### Crystals of three elements, computed formation energy, mean nearest-neighbour distance, density and band gap

For 11 crystals of three elements, formation energy, mean nearest-neighbour distance, density and band gap were computed. The method was PBE+D3(BJ), and the program was SIESTA. The table shows the results.

| crystal | formation energy (eV/atom) | mean nearest-neighbour distance (Å) | density (g/cm³) | band gap (eV) |
|---|---|---|---|---|
| LiLaF4 (P-6m2) | −3.7766 | 2.3724 | 5.008 | 5.027 |
| Mg3ZnO4 (Cmmm) | −2.5530 | 2.1115 | 4.388 | 3.345 |
| SiP2O7 (P2_1/c) | −2.1139 | 1.5640 | 3.484 | 4.819 |
| MgZnO2 (R3m) | −2.0952 | 1.9843 | 4.176 | 1.635 |
| CsAsO2 (Pbcm) | −1.5305 | 2.1034 | 4.516 | 3.549 |
| Mg4CdS5 (R3m) | −1.3488 | 2.4627 | 2.633 | 2.436 |
| ZnSiN2 (R-3m) | −0.7268 | 1.9919 | 5.854 | 2.434 |
| ZnIn2Se4 (Aem2) | −0.5621 | 2.5543 | 5.368 | 0.897 |
| Ga4InAs5 (R3m) | −0.2872 | 2.4936 | 5.190 | 0.000 |
| Al2SbP (P-4m2) | −0.2766 | 2.4732 | 3.494 | 0.618 |
| In4As3P (Pm) | −0.1887 | 2.6185 | 5.243 | 0.000 |

Sorted by formation energy, the crystals show a mostly rising mean nearest-neighbour distance. A crystal with a higher formation energy usually has a larger mean nearest-neighbour distance. Compare MgZnO2 and LiLaF4. For MgZnO2, the formation energy is −2.0952 eV/atom, for LiLaF4 it is −3.7766 eV/atom. So the formation energy of MgZnO2 is higher. But the mean nearest-neighbour distance of MgZnO2, 1.9843 Å, is smaller than that of LiLaF4, 2.3724 Å.